Table of outward shift of the neighbours and maximum shift of a host atom for point defects in crystals that contain arsenic

Calculations with PET-OMAD-S in UPET supply the outward shift of the neighbours and maximum shift of a host atom of the 9 point defects in crystals that contain arsenic shown below.

| crystal | crystal structure | defect | mean outward shift of neighbours (Å) | max. shift of a host atom (Å) |
|---|---|---|---|---|
| Ga2InSbAs2 | Imm2 | In vacancy, −1% biaxial strain in the (001) plane, cell of 29 atoms | −0.43 | 0.58 |
| Ga2InAs3 | Cm | Ga vacancy (site 1 of 4), cell of 23 atoms | −0.26 | 0.44 |
| In7As2P5 | C2 | P vacancy (site 3 of 3), cell of 27 atoms | −0.24 | 0.37 |
| NbSiAs | P4/nmm | Nb vacancy, cell of 23 atoms | −0.04 | 0.07 |
| CdPd5As | P4/mmm | Pd-on-Cd antisite, cell of 28 atoms | −0.04 | 0.04 |
| NbAsP | C2/m | P-on-As antisite, cell of 36 atoms | −0.01 | 0.06 |
| GaAlAs2 | Cm | Al-on-Ga antisite (site 1 of 2), cell of 32 atoms | 0.00 | 0.00 |
| Ga3InAsP3 | P3m1 | Ga-on-As antisite, cell of 32 atoms | 0.00 | 0.06 |
| AlGa2Sb2As | Imm2 | As-on-Ga antisite (next to 4 Sb), cell of 30 atoms | 0.07 | 0.08 |

The maximum shift of a host atom ranges from 0.00 Å for the Al-on-Ga antisite in GaAlAs2 to 0.58 Å for the In vacancy in Ga2InSbAs2. Taken as a whole, the table shows a smaller outward shift of the neighbours for crystals whose maximum shift of a host atom is larger. The tendency does not hold for the As-on-Ga antisite in AlGa2Sb2As and the Pd-on-Cd antisite in CdPd5As. With a maximum shift of a host atom of 0.08 Å, the As-on-Ga antisite in AlGa2Sb2As lies above the Pd-on-Cd antisite in CdPd5As at 0.04 Å, yet the outward shift of the neighbours of the As-on-Ga antisite in AlGa2Sb2As is larger, with 0.07 Å against −0.04 Å.